### Films that contain oxygen: minimum direct gap and surface energy

For 8 films that contain oxygen, the minimum direct gap and surface energy were calculated with PBE in SIESTA 5.4.2, and the results are collected in the table.

| crystal | crystal structure | film | minimum direct gap (eV) | surface energy (J/m²) |
|---|---|---|---|---|
| LiNbO3(10-11) | R-3 | 8.7 Å | 3.680 | 0.8 |
| TiO2(10-11) | P3_121 | 7.8 Å | 3.471 | 0.3 |
| ZrO2(001) | P4_2/mnm | 8.1 Å | 2.950 | 1.8 |
| ZnBeO2(110) | I-42d | 7.6 Å | 2.939 | 1.4 |
| ZrTiO4(100) | Pmma | 7.8 Å | 2.844 | 0.7 |
| HfO2(001) | rutile | 4.8 Å | 2.711 | 2.3 |
| Ge2N2O(110) | Imm2 | 5.9 Å | 1.828 | 1.4 |
| Na2O(111) | antifluorite | 9.6 Å | 1.716 | 0.4 |

Of the crystals in the table, HfO2(001) has the highest surface energy at 2.3 J/m², and TiO2(10-11) has the lowest, at 0.3 J/m². In this table, the minimum direct gap and the surface energy show no clear relation to each other.